Comparing maximum zone-centre phonon frequency without LO shift, volume per atom and minimum optical phonon frequency across crystals that contain selenium

The table lists 11 crystals that contain selenium together with their maximum zone-centre phonon frequency without LO shift, volume per atom and minimum optical phonon frequency. All values were calculated with LDA in SIESTA.

| crystal | max. phonon at Γ, no LO shift (cm⁻¹) | volume per atom (Å³) | min. optical phonon at Γ (cm⁻¹) |
|---|---|---|---|
| InCuSe2 (I-42d) | 225 | 23.96 | 53.6 |
| Sc2Te2Se (R3m) | 262 | 26.23 | 61.4 |
| MoTeSe (P-3m1) | 323 | 21.83 | 28.5 |
| Ni2TeSe (P4mm) | 263 | 17.71 | 112.3 |
| In2SeS (P3m1) | 284 | 26.57 | 25.4 |
| Pb2SeS (P4/nmm) | 190 | 26.84 | 29.6 |
| Ge3SeS2 (P-3m1) | 263 | 19.95 | -70.8 |
| ZrHfSe2S2 (P-3m1) | 333 | 22.17 | 32.5 |
| Mo2SeS3 (P3m1) | 468 | 17.65 | 36.1 |
| MoSeO6 (P4/mmm) | 737 | 13.40 | -237.8 |
| Sn4Se5S3 (P3m1) | 294 | 22.76 | -38.8 |

On the whole, a larger volume per atom goes with a lower maximum zone-centre phonon frequency without LO shift in this table. A few crystals may not follow this. ZrHfSe2S2 and Ni2TeSe go against this tendency. ZrHfSe2S2 has the larger volume per atom of the two (22.17 Å³ and 17.71 Å³), but its maximum zone-centre phonon frequency without LO shift of 333 cm⁻¹ is higher than that of Ni2TeSe, which is 263 cm⁻¹.

A further exception comes from Sn4Se5S3 and Ge3SeS2. Here Sn4Se5S3 has a larger volume per atom of 22.76 Å³, while Ge3SeS2 has 19.95 Å³. Even so, the maximum zone-centre phonon frequency without LO shift of Sn4Se5S3 is higher: 294 cm⁻¹ against 263 cm⁻¹. The 3 crystals that contain molybdenum have a mean volume per atom of 17.63 Å³. For the rest, the mean is 23.27 Å³. Look for negative numbers among the phonon frequencies. They stand for imaginary frequencies, which mean that this form of the structure is not stable.